Below are 12 films with (100) faces that contain chlorine with their surface energy and band gap. The values come from PBE calculations in GPAW.

| crystal | crystal structure | film | surface energy (J/m²) | band gap (eV) |
|---|---|---|---|---|
| ZrBrCl(100) | P4/nmm | 9.3 Å | -0.3 | 0.000 |
| InAuAsCl(100) | Pmn2_1 | 6.1 Å | -0.1 | 0.690 |
| FeCl2(100) | rutile | 8.9 Å | 0.0 | 0.000 |
| K2PbPCl(100) | Cmmm | 13.1 Å | 0.0 | 0.000 |
| Tl2Ag2AsCl(100) | Pmn2_1 | 4.6 Å | 0.1 | 1.225 |
| Na4MgTe2Cl2(100) | I4/mmm | 8.8 Å | 0.2 | 1.225 |
| TiBrCl(100) | P4/nmm | 6.9 Å | 0.2 | 0.597 |
| LiAg3Cl4(100) | C2/m | 6.4 Å | 0.2 | 2.030 |
| Na5I2Cl3(100) | C2/m | 6.1 Å | 0.3 | 3.152 |
| BaClF(100) | P4/nmm | 8.9 Å | 0.4 | 5.099 |
| BaHCl(100) | P4/nmm | 11.1 Å | 0.4 | 3.463 |
| YClO(100) | P4/nmm | 9.8 Å | 0.7 | 4.210 |

The surface energy and the band gap tend to rise together. The tendency does not hold for TiBrCl(100) and Tl2Ag2AsCl(100). Although TiBrCl(100) has the higher surface energy of the two (0.2 J/m², 0.1 J/m²), its band gap of 0.597 eV is smaller than the 1.225 eV of Tl2Ag2AsCl(100).